Below are calculated values of the elastic constant C12, maximum zone-centre phonon frequency without LO shift and elastic constant C44 for 16 crystals that contain lead. The method throughout was MACE-MPA-0, run in MACE 0.3.16. Mean atomic masses are worked out from the formulae alone and are not part of the computed results.

```
crystal     structure  C12 (GPa)  max. phonon at Γ, no LO shift (cm⁻¹)  C44 (GPa)  mean atomic mass (u)
RbPb2AsBr2      P-6m2      18.25                                150.03      13.45                 122.4
SnPbCl4          R-3m      29.48                                203.34      17.59                  78.0
MgSnPbSe3        P3m1      32.84                                236.71      32.91                  97.9
ScPbSe2I        I-4m2      34.00                                212.13       9.26                 107.4
MgPbS2           R-3m      39.50                                258.87      40.56                  73.9
Ge2PbC            R3m      43.64                                481.97      19.17                  91.1
ZnPbTe2          R-3m      43.66                                111.88      18.28                 131.9
Li4CdRh2Pb        R3m      45.39                                360.49      16.91                  69.1
SrSi2Pb2        P-3m1      56.38                                181.07      24.39                 111.6
ZnPb6Te7         R-3m      60.44                                138.73       4.69                 157.3
LiRePb2O6       Fm-3m      68.76                                794.55      35.60                  70.4
Li2PbSb2O7     I4/mmm      82.38                                703.59      75.91                  48.0
Si3PbC4          P3m1     106.15                                783.98      74.70                  42.4
HgPb2B2O6        R-3m     124.55                               1110.18       6.17                  66.6
Nb3SnPb2O9     P4/mmm     134.98                                468.05      35.40                  63.7
CaRu2PbO6      P4/mmm     147.14                                681.49      49.98                  54.5
```

- Elastic constant C44 and mean atomic mass broadly run against each other here: a higher elastic constant C44 usually comes with a lower mean atomic mass.
- It does not hold for SrSi2Pb2 against HgPb2B2O6: elastic constant C44 24.39 GPa against 6.17 GPa, but mean atomic mass 111.6 u against 66.6 u, so the mean atomic mass of SrSi2Pb2 is higher.
- Elastic constant C44 runs from 4.69 GPa for ZnPb6Te7 up to 75.91 GPa for Li2PbSb2O7.